# Crystals of three elements: calculated birefringence, electronic permittivity and transverse speed of sound

We calculated the birefringence, electronic permittivity and transverse speed of sound of 10 crystals of three elements with PBE in VASP 6.6.1, and the table collects the results.

```
crystal,structure,"birefringence, extraordinary less ordinary index",electronic relative permittivity,transverse speed of sound (km/s)
K8Se3S,Pm-3m,0.0000,3.255,2.019
Mg4PCl5,P-62m,0.0865,3.308,2.475
ScIn3O6,R3,-0.0669,4.873,3.191
ScInO3,P6_3/mmc,-0.0169,4.676,3.348
ZrGeO4,P4/nbm,0.0062,5.119,3.521
SiPbO3,cubic perovskite,0.0000,5.944,3.601
ZnBeS2,P-4m2,0.0274,5.592,3.699
AlGa3O6,R3,-0.0259,4.127,4.159
ScAl5N6,R3,0.0618,5.009,5.447
Si3SnC4,P-43m,0.0000,7.941,5.762
```

The transverse speed of sound ranges from 2.019 km/s for K8Se3S to 5.762 km/s for Si3SnC4. A higher transverse speed of sound tends to go with a higher electronic permittivity in this table.

AlGa3O6 and ZrGeO4 go against this tendency: AlGa3O6 has the higher transverse speed of sound (4.159 km/s against 3.521 km/s), yet its electronic permittivity, 4.127, is lower than that of ZrGeO4, 5.119. ScAl5N6 and SiPbO3 form a further exception: ScAl5N6 has the higher transverse speed of sound (5.447 km/s against 3.601 km/s), yet its electronic permittivity of 5.009 is lower than the 5.944 of SiPbO3.